For this exercise we calculated the bulk modulus and Young's modulus of 17 crystals that contain oxygen with PBEsol, using VASP 6.6.1, and collected the results in the table.

| crystal | bulk modulus (GPa) | Young's modulus (GPa) |
|---|---|---|
| TiSiO4 (Cmmm) | 256.62 | 376 |
| HfWN2O2 (Pc) | 238.48 | 304 |
| SiGe2SnO8 (Pmmm) | 232.36 | 322 |
| HfGe3O8 (Immm) | 222.69 | 290 |
| SrZrAl2O6 (P4/mmm) | 206.79 | 348 |
| Sr2HfFeO6 (Fm-3m) | 187.65 | 272 |
| ZnBe3O4 (Amm2) | 177.95 | 210 |
| Cd2GeSnO6 (R3) | 168.73 | 207 |
| Ba2FeWO6 (Fm-3m) | 152.58 | 192 |
| BaSrZnTeO6 (F-43m) | 135.36 | 172 |
| BiO2 (rutile) | 133.31 | 128 |
| Ba2YBiO6 (Fm-3m) | 126.92 | 183 |
| MnO (rock salt) | 115.92 | 93 |
| KTaO3 (R-3) | 80.12 | 92 |
| LiPbBO4 (I-4) | 77.09 | 88 |
| MgH4Cl2O2 (C2/m) | 22.44 | 27 |
| Cs2Pb2O3 (R-3m) | 22.19 | 35 |

In most cases, the crystal with the higher Young's modulus also has the higher bulk modulus. The tendency does not hold for SrZrAl2O6 and HfWN2O2. The Young's modulus of SrZrAl2O6 is higher, 348 GPa against 304 GPa, but its bulk modulus, 206.79 GPa, is lower than that of HfWN2O2, 238.48 GPa.